# Elemental crystals: maximum atomic spin moment and degree of spin polarisation near the Fermi level

For 6 elemental crystals, the maximum atomic spin moment and degree of spin polarisation near the Fermi level were calculated with LDA (VWN) in FLEUR and collected in the table below. The crystal structures had been relaxed beforehand with PBEsol.

| crystal | structure | max. spin moment of an atom (μB) | degree of spin polarisation (%) |
|---|---|---|---|
| Mn | bcc | 0.400 | 21.7 |
| Ni | bcc | 0.458 | 45.1 |
| Ni | hcp | 0.619 | 82.5 |
| Pr | fcc | 1.614 | 70.1 |
| Co | bcc | 1.730 | 80.9 |
| Er | fcc | 2.320 | 92.5 |

The maximum atomic spin moment ranged from 0.400 μB for Mn to 2.320 μB for Er. A higher degree of spin polarisation near the Fermi level mostly went together with a larger maximum atomic spin moment. Not every crystal followed this tendency. Ni (hcp), with a degree of spin polarisation near the Fermi level of 82.5 %, had a higher degree of spin polarisation near the Fermi level than Pr (70.1 %), yet its maximum atomic spin moment of 0.619 μB was smaller than the 1.614 μB of Pr. Ni (hcp) and Co had nearly the same degree of spin polarisation near the Fermi level, 82.5 % and 80.9 %, but clearly different values of maximum atomic spin moment, 0.619 μB and 1.730 μB.